## Calculated formation energy and density of states near the Fermi level of crystals that contain lanthanum

The table lists the formation energy and density of states near the Fermi level of 16 crystals that contain lanthanum. The values were calculated with PBEsol in GPAW. The mean atomic mass depends only on the formula. The calculations do not affect it.

\begin{tabular}{lrrrr}
\hline
crystal & structure & formation energy (eV/atom) & mean atomic mass (u) & DOS within 0.2 eV of the Fermi level (states/eV per atom) \\
\hline
LaHg5 & P6/mmm & -0.2418 & 190 & 0.452 \\
LaAu3 & P6\_3/mmc & -0.6510 & 182 & 0.434 \\
LaBi & CsCl type & -0.8641 & 174 & 0.988 \\
Ba3LaPb2 & Immm & -0.4536 & 161 & 0.994 \\
LaPt3B & P6/mmm & -0.6977 & 147 & 0.488 \\
La2Zn3Pt3 & Amm2 & -0.6444 & 132 & 0.576 \\
CsLaTi2Te6 & P-6m2 & -0.8465 & 113 & 0.525 \\
LaCuSb2 & P4/nmm & -0.7627 & 111 & 0.306 \\
La2CuAgSi2 & P-6m2 & -0.5683 & 84 & 0.651 \\
La2MnFeSi2 & P-4m2 & -0.5516 & 74 & 1.047 \\
CsLaSn2S6 & P4/mmm & -0.9394 & 70 & 0.173 \\
La2NbCoS6 & P4/mmm & -1.2816 & 62 & 0.637 \\
KLaSn2S6 & P4/mmm & -0.9071 & 61 & 0.176 \\
LaGa2InS6 & P4/mmm & -0.6723 & 59 & 0.719 \\
La2TiNiS6 & Fm-3m & -1.4137 & 58 & 0.315 \\
LaFeO3 & R-3c & -2.4498 & 49 & 0.535 \\
\hline
\end{tabular}

- The formation energy ranges from -2.4498 eV/atom for LaFeO3 to -0.2418 eV/atom for LaHg5.
- The table shows a tendency. The higher the mean atomic mass, the higher the formation energy, in most cases.
- LaBi and La2MnFeSi2 are an exception. LaBi has the higher mean atomic mass (174 u against 74 u). Yet its formation energy is lower, at -0.8641 eV/atom against -0.5516 eV/atom.
- An additional exception involves LaPt3B and La2CuAgSi2. LaPt3B has a higher mean atomic mass, with 147 u against 84 u for La2CuAgSi2. Its formation energy of -0.6977 eV/atom is nevertheless lower than the -0.5683 eV/atom of La2CuAgSi2.

The calculations say nothing about whether every crystal here can be made. Some have so far been described only on paper.